Calculations with r2SCAN in the unnamed plane-wave code gave the ionisation energy and electron affinity listed here for 15 films that contain gallium. All calculations use crystal structures relaxed previously with PBE.

```
crystal	crystal structure	film	ionisation energy (eV)	electron affinity (eV)
GaInSe3(11-20)	R3c	6.8 Å	6.06	5.0
AlGa5N6(10-10)	P31m	4.8 Å	5.77	4.1
Ga5InAs3P3(10-10)	P31m	6.0 Å	5.73	4.5
Ga2CO(11-20)	P3m1	6.7 Å	5.32	5.1
GaInN2(11-20)	R3m	5.1 Å	5.31	4.5
GaInAs2(11-20)	R3m	8.4 Å	5.20	4.0
GaIn4As5(100)	Imm2	8.6 Å	5.17	4.0
GaInBAs3(11-20)	P3m1	7.9 Å	5.01	4.1
AlGaInBSb4(010)	Cm	6.4 Å	4.99	4.9
Ga2SbAs(11-20)	R3m	8.5 Å	4.96	3.9
GaAlSb2(11-20)	R3m	8.8 Å	4.94	4.0
GaIn4Sb5(11-20)	R3m	9.3 Å	4.80	3.9
GaIn4Bi5(100)	I-4m2	4.8 Å	4.58	3.9
ScAlGaN3(010)	C2/c	9.3 Å	4.33	2.6
BaCaGa4P4(11-20)	P-3m1	3.9 Å	3.43	2.6
```

A higher ionisation energy is, as a rule, accompanied by a larger electron affinity. The tendency does not hold for AlGa5N6(10-10) and AlGaInBSb4(010). Although the ionisation energy of AlGa5N6(10-10), 5.77 eV, is higher than that of AlGaInBSb4(010), 4.99 eV, its electron affinity of 4.1 eV is smaller than the 4.9 eV of AlGaInBSb4(010). Another case runs against the trend: GaInAs2(11-20) has a higher ionisation energy than GaInBAs3(11-20) (5.20 eV and 5.01 eV), but the electron affinity of GaInAs2(11-20) is smaller, with 4.0 eV against 4.1 eV. Although their ionisation energies are close (4.99 eV for AlGaInBSb4(010), 4.96 eV for Ga2SbAs(11-20)), the electron affinity of AlGaInBSb4(010) is 4.9 eV and that of Ga2SbAs(11-20) is 3.9 eV.